We have now calculated the Young's modulus and elastic constant C12 for 10 crystals that contain germanium, using PET-MAD-S 1.6 in UPET, and the results are collected in the table. The mean atomic mass is given by the formula of each crystal and is not an output of the calculations.

<table>
<tr><th>crystal</th><th>Young's modulus (GPa)</th><th>mean atomic mass (u)</th><th>C12 (GPa)</th></tr>
<tr><td>SiGe5N8 (F-43m)</td><td>448</td><td>35.9</td><td>174.0</td></tr>
<tr><td>Si4GeSnN8 (R3m)</td><td>495</td><td>29.7</td><td>125.0</td></tr>
<tr><td>RuSiGe (P4/nmm)</td><td>186</td><td>67.3</td><td>105.7</td></tr>
<tr><td>Y5Si3Ge (P6_3/mcm)</td><td>103</td><td>66.8</td><td>49.7</td></tr>
<tr><td>SiGe7 (P3m1)</td><td>99</td><td>67.1</td><td>42.0</td></tr>
<tr><td>TaGe2 (P6_222)</td><td>270</td><td>108.7</td><td>41.6</td></tr>
<tr><td>Ge4SeS7 (R3m)</td><td>80</td><td>49.5</td><td>34.8</td></tr>
<tr><td>SiGe (I-4m2)</td><td>118</td><td>50.4</td><td>30.5</td></tr>
<tr><td>BaAlGe (P-6m2)</td><td>87</td><td>79.0</td><td>28.6</td></tr>
<tr><td>Ge4SeS3 (R-3m)</td><td>90</td><td>58.2</td><td>26.2</td></tr>
</table>

As a rough rule here, the higher the Young's modulus, the higher the elastic constant C12. The trend does not hold for TaGe2 compared with Y5Si3Ge. With 270 GPa against 103 GPa, TaGe2 has the higher Young's modulus, but its elastic constant C12 of 41.6 GPa is lower than that of Y5Si3Ge, which is 49.7 GPa. Likewise, SiGe has a higher Young's modulus than SiGe7 (118 GPa and 99 GPa), while its elastic constant C12 is lower, with 30.5 GPa for SiGe and 42.0 GPa for SiGe7.